**Crystals of space group R3c and their calculated minimum optical phonon frequency, elastic constant C13 and Young's modulus**

Listed below are the minimum optical phonon frequency, elastic constant C13 and Young's modulus of 11 crystals of space group R3c, as calculated using PET-OMAD-S and the UPET code.

| crystal | min. optical phonon at Γ (cm⁻¹) | C13 (GPa) | Young's modulus (GPa) |
|---|---|---|---|
| ScGaO3 | 166.52 | 120 | 202.0 |
| LiOsO3 | 161.61 | 128 | 200.5 |
| LiNbO3 | 155.74 | 68 | 169.8 |
| AlInO3 | 140.06 | 94 | 241.1 |
| Zr3CN | 135.90 | 70 | 243.5 |
| GaInO3 | 133.30 | 102 | 195.9 |
| NiBiO3 | 95.01 | 90 | 130.7 |
| AlBiO3 | 79.22 | 49 | 190.1 |
| Na3SbS3 | 62.92 | 16 | 39.9 |
| K3SbS3 | 57.32 | 10 | 25.7 |
| InBiS3 | 49.85 | 43 | 46.3 |

The minimum optical phonon frequency tends to be higher where the elastic constant C13 is higher, although the trend is not strict. Not all crystals follow this pattern. The elastic constant C13 is higher for GaInO3 (102 GPa) than for LiNbO3 (68 GPa), whereas the minimum optical phonon frequency of GaInO3 (133.30 cm⁻¹) is lower than that of LiNbO3 (155.74 cm⁻¹). The elastic constant C13 ranges from 10 GPa for K3SbS3 to 128 GPa for LiOsO3.